## Results for crystals of space group P2_1/m that contain oxygen: density and volume per atom

Below are the calculated density and volume per atom of 8 crystals of space group P2_1/m that contain oxygen. The calculations used PBE as implemented in VASP 6.6.1. The mean atomic mass in the table comes from the formula of each crystal rather than from the calculations.

\begin{tabular}{lrrr}
\hline
crystal & density (g/cm³) & volume per atom (Å³) & mean atomic mass (u) \\
\hline
RbHO & 3.1 & 18.1 & 34.2 \\
Na2SrO2 & 3.5 & 15.6 & 33.1 \\
Al2O3 & 3.6 & 9.3 & 20.4 \\
Al3BiO3 & 4.5 & 17.9 & 48.3 \\
ZrO3 & 4.5 & 12.7 & 34.8 \\
SnO & 5.8 & 19.2 & 67.4 \\
Sn2PbO3 & 6.8 & 20.0 & 82.1 \\
SnPbO2 & 7.2 & 20.7 & 89.5 \\
\hline
\end{tabular}

On the whole, mean atomic mass and density rise together in this table: where the mean atomic mass is higher, the density is mostly higher too. A departure from this pattern is seen for RbHO and Al2O3. Their mean atomic masses are 34.2 u and 20.4 u, so RbHO has the higher mean atomic mass, but the densities are 3.1 g/cm³ and 3.6 g/cm³, so the density of RbHO is lower. It may seem surprising that RbHO is less dense than Al2O3 while having heavier atoms. The explanation is the volume per atom: 18.1 Å³ for RbHO against 9.3 Å³ for Al2O3, which more than makes up for the extra mass. Averaged over the 3 crystals that contain tin, the density is 6.6 g/cm³, while the remaining crystals average 3.8 g/cm³. Of all the entries, SnPbO2 reaches the highest density and RbHO the lowest, with 7.2 g/cm³ and 3.1 g/cm³ respectively.